Worked example: defect formation energy and gap between filled and empty levels of point defects in crystals that contain bromine

Using VASP with PBE, defect formation energy and gap between filled and empty levels were computed for 10 point defects in crystals that contain bromine, and these values make up the table below.

```
crystal      crystal structure                                                                               defect  defect formation energy (eV)  gap between filled and empty levels (eV)
KBrO3                      R3m                                                          K vacancy, cell of 44 atoms                          5.14                                      0.00
Cs2Rb2BrCl3               Pmm2  Cs vacancy (site 2 of 2), +0.8% biaxial strain in the (100) plane, cell of 31 atoms                          4.17                                      0.00
PbSbBrO2                  I4mm                                                  Pb-on-Sb antisite, cell of 25 atoms                          0.27                                      0.00
NaAg3Br2Cl2               P4mm                                 Cl vacancy (next to 2 Ag and 4 Na), cell of 31 atoms                          3.35                                      0.00
TaAsBr                       –                                                  Br vacancy, sheet, cell of 35 atoms                          1.13                                      0.00
Ti2BrN2Cl                    –                                           Cl-on-Br antisite, sheet, cell of 24 atoms                         -0.42                                      0.58
Li6BrClO2               P4/mmm                                                          O vacancy, cell of 29 atoms                          6.55                                      1.57
Au2BrCl                 I4_1md         Au-on-Cl antisite, −2.4% biaxial strain in the (001) plane, cell of 32 atoms                          1.77                                      1.66
Li2BrCl                 P4/mmm                                                     H interstitial, cell of 33 atoms                          2.58                                      2.01
Mg2SnBr6                     –                                           Sn-on-Mg antisite, sheet, cell of 27 atoms                          2.26                                      2.74
```

Plotted against each other, defect formation energy and gap between filled and empty levels would show no clear trend in this table. We treat the defects as neutral and take their energies for exchange of atoms with the pure elements.